The minimum direct gaps given here for 6 crystals that contain tellurium are calculated values, obtained with r2SCAN in VASP. Before the present calculations, all structures had been relaxed using rev-vdW-DF2. The mean atomic mass follows from the composition and is therefore not a calculated result.

| crystal | structure | mean atomic mass (u) | minimum direct gap (eV) |
|---|---|---|---|
| WMoTe4 | Cm | 132 | 1.10 |
| WTe2 | P6_3/mmc | 146 | 1.09 |
| W3MoTeSe7 | P3m1 | 111 | 1.04 |
| WMoTe4 | Pmmn | 132 | 0.93 |
| W2Mo2Te7S | Cm | 124 | 0.85 |
| MoTeS | Pm | 85 | 0.70 |

- Among the crystals listed, WMoTe4 (Cm) has the largest minimum direct gap, at 1.10 eV, and MoTeS the smallest, at 0.70 eV.
- A larger minimum direct gap is in general accompanied by a higher mean atomic mass.
- An exception is formed by WMoTe4 (Cm) and WTe2: WMoTe4 (Cm) has the larger minimum direct gap (1.10 eV against 1.09 eV), yet its mean atomic mass is lower (132 u against 146 u).